**Crystals of space group C2/m that contain oxygen compared by volume per atom and band gap**

The rows hold 15 crystals of space group C2/m that contain oxygen. Their volume per atom and band gap are calculated values, obtained with HSE06 in the unnamed plane-wave code.

```
crystal     volume per atom (Å³)  band gap (eV)
AlGa2Au3O6                  11.7           1.36
MgBi2O6                     13.6           1.55
ZnCdHgO3                    13.4           1.64
AlGa2Ag3O6                  11.7           2.33
In2O3                       13.2           2.54
AlGa2Cu3O6                  10.6           2.80
MgSb2O6                     12.3           3.28
YSc2Cu3O6                   13.6           3.67
Y2ScCu3O6                   14.4           3.78
In2Ge2O7                    13.0           3.89
Ga2O3                       10.5           4.17
MgAs2O6                     12.6           4.62
LaYO3                       15.0           5.48
ZrO2                        14.7           6.08
MgP2O6                      11.4           7.17
```

Here the band gap of a crystal does not help to predict its volume per atom.